**Crystals of space group I-4: computed transverse speed of sound and longitudinal speed of sound**

We calculate the transverse speed of sound and longitudinal speed of sound of 6 crystals of space group I-4 with PET-OMAD-S, using UPET, and collect the results in the table below.

| crystal | transverse speed of sound (km/s) | longitudinal speed of sound (km/s) |
|---|---|---|
| SrCaW2O8 | 2.2 | 4.3 |
| In2HgTe4 | 1.5 | 2.5 |
| Zn2GeSnAs4 | 2.5 | 4.4 |
| LiIn2CuS4 | 2.2 | 4.4 |
| SiGe4SnPb2 | 1.8 | 3.5 |
| SrMo2PbO8 | 2.2 | 4.3 |

The transverse speed of sound and the longitudinal speed of sound tend to move together: where the transverse speed of sound is higher, the longitudinal speed of sound is usually higher too.